Table of bulk moduli for crystals of two elements

Listed here are 11 crystals of two elements with their bulk moduli. The values were calculated with PBE0, using the unnamed code. Unlike the other columns, the mean atomic mass comes from the formula rather than from the calculations.

```
crystal,mean atomic mass (u),bulk modulus (GPa)
HgF2 (fluorite),79.5,101
ZnTe (zinc blende),96.5,48
LaN (rock salt),76.5,136
RuAl (CsCl type),64.0,227
CoAl (CsCl type),43.0,205
LaSe (rock salt),108.9,75
SrF2 (fluorite),41.9,70
AlSb (zinc blende),74.4,57
TaC (rock salt),96.5,354
CuZn (CsCl type),64.5,110
HfO2 (fluorite),70.2,272
```

Across the table, the mean atomic mass does not follow the bulk modulus in any evident way. In this table the highest bulk modulus belongs to TaC (354 GPa) and the lowest to ZnTe (48 GPa).